**Results for zinc-doped crystals: substitution energy, change in volume per atom and distance to the site's neighbours**

We calculate the substitution energy, change in volume per atom and distance to the site's neighbours of 13 zinc-doped crystals with PET-MAD-S 1.6, using UPET, and collect the results in the table below.

```
crystal	crystal structure	defect	substitution energy (eV)	change in volume (%)	mean distance to neighbours (Å)
Li4In2CdPd	R3m	Zn-doped, cell of 32 atoms	0.05	-1.6	3.00
InAg6Sn	P4/mmm	Zn-doped, cell of 32 atoms	-0.10	-1.5	2.91
InPt5P	P4/mmm	Zn-doped, cell of 28 atoms	0.28	-1.2	2.81
Al5AuW2	P4/mmm	Zn-doped, cell of 32 atoms	-1.36	-1.0	2.72
Li5Al4	C2/m	Zn-doped, cell of 72 atoms	-0.18	-0.3	2.91
LaCu2Ge2	I4/mmm	Zn-doped, cell of 25 atoms	0.67	-0.1	2.47
Al3Ga3SbAs3P2	P31m	Zn-doped, cell of 36 atoms	0.45	-0.1	2.45
Rh	fcc	Zn-doped, cell of 27 atoms	-0.59	-0.1	2.69
TaAl5CuW	P4/mmm	Zn-doped, cell of 32 atoms	-0.58	0.3	2.76
Al5Ga3N8	Cm	Zn-doped, cell of 32 atoms	2.23	0.4	2.00
Be5Al4Fe2	C2/m	Zn-doped, cell of 33 atoms	0.75	1.9	2.27
AlInB2P4	R3m	Zn-doped, cell of 32 atoms	-0.23	3.2	2.32
MoB4	Immm	Zn-doped, cell of 25 atoms	1.99	4.2	2.13
```

Crystals with a larger change in volume per atom mostly have a smaller distance to the site's neighbours. A comparison of Zn-doped TaAl5CuW and Zn-doped LaCu2Ge2 runs against this tendency. Zn-doped TaAl5CuW has the larger change in volume per atom of the two (0.3 % against −0.1 %), while its distance to the site's neighbours (2.76 Å) is larger than that of Zn-doped LaCu2Ge2 (2.47 Å). The change in volume per atom is largest for Zn-doped MoB4, at 4.2 %, and smallest for Zn-doped Li4In2CdPd, at −1.6 %. The protocol considers neutral defects only and references their energies to the pure elements for the exchanged atoms.